# Results for crystals that contain carbon: densities of states near the Fermi level

For 14 crystals that contain carbon, we calculated the densities of states near the Fermi level with RPBE, using SIESTA. The results are collected in the table below. The crystal structures had been relaxed with r2SCAN before these calculations. We include the mean atomic mass for reference. It is obtained from the formula, not computed.

```
crystal,structure,DOS within 0.2 eV of the Fermi level (states/eV per atom),mean atomic mass (u)
TaNbCN,P3m1,0.516,75
ZrVC2,C2/m,0.456,42
Ta2MoC3,P-3m1,0.422,82
Ta2VC3,P-3m1,0.413,75
Zr2SnC,P6_3/mmc,0.399,78
Nb2SiC,Pmc2_1,0.384,56
Ta2WC3,P-3m1,0.373,97
Zr2TaMoC4,C2/m,0.352,63
Ga4C,P-43m,0.328,58
Ta2SiC,Pmc2_1,0.322,100
TaNb2C3,I4/mmm,0.298,67
Zr2SiC,Pmc2_1,0.255,56
NbC,P6_3/mmc,0.221,52
Hf2SiC,Pmc2_1,0.219,99
```

TaNbCN has the highest density of states near the Fermi level in the table, at 0.516 states/eV per atom, and Hf2SiC has the lowest density of states near the Fermi level, at 0.219 states/eV per atom. In this table, the mean atomic mass shows no clear dependence on the density of states near the Fermi level. Averaged over the 4 crystals that contain silicon, the density of states near the Fermi level is 0.295 states/eV per atom. For the remaining crystals it is 0.378 states/eV per atom.